The table lists ionisation energy and band gap for 19 films that contain indium. All values were calculated with HSE06@PBE in GPAW. The structures used here come from a prior relaxation with PBE.

| crystal | crystal structure | film | ionisation energy (eV) | band gap (eV) |
|---|---|---|---|---|
| AlGaIn2As4(010) | Cm | 10.5 Å | 5.360 | 1.41 |
| In2CdSe4(101) | I-42m | 10.6 Å | 6.388 | 1.78 |
| ZnIn2Se4(101) | I-42m | 5.2 Å | 6.795 | 2.16 |
| In2SeS(100) | Pmn2_1 | 8.2 Å | 6.280 | 2.05 |
| Al2InN3(11-20) | P3m1 | 4.9 Å | 5.895 | 1.83 |
| Ga3InN4(10-10) | – | 11 Å, In at the surface | 5.596 | 1.39 |
| InSb(110) | – | 9 Å, Sb at the surface | 4.822 | 1.16 |
| InAlSb2(11-20) | R3m | 4.5 Å | 5.287 | 1.76 |
| AlIn2N3(100) | – | 10 Å, In at the surface | 5.996 | 1.79 |
| In2O3(010) | Pbcn | 8.4 Å | 7.640 | 1.52 |
| AlGa2InO6(100) | – | 12 Å, In at the surface | 7.805 | 3.82 |
| In2Si2O7(110) | C2/m | 10.5 Å | 8.653 | 3.86 |
| InAgS2(110) | I-42d | 8.4 Å | 6.637 | 2.13 |
| In2S3(0001) | R-3c | 11.9 Å | 7.384 | 1.70 |
| Al2InP2N(010) | – | 12 Å, N at the surface | 5.239 | 1.07 |
| AlIn2As2P(010) | Cm | 8.4 Å | 5.575 | 1.87 |
| InAs(110) | – | 11 Å, As at the surface | 5.167 | 1.04 |
| AlGaInP3(010) | Cm | 8.0 Å | 5.916 | 2.16 |
| Al2InAs2P(100) | Imm2 | 8.2 Å | 5.706 | 1.92 |

Crystals with a larger band gap mostly have a higher ionisation energy as well. AlGaInP3(010) and In2O3(010) are an example of an exception. Although the band gap of AlGaInP3(010) is larger, at 2.16 eV against 1.52 eV, its ionisation energy is lower, at 5.916 eV against 7.640 eV.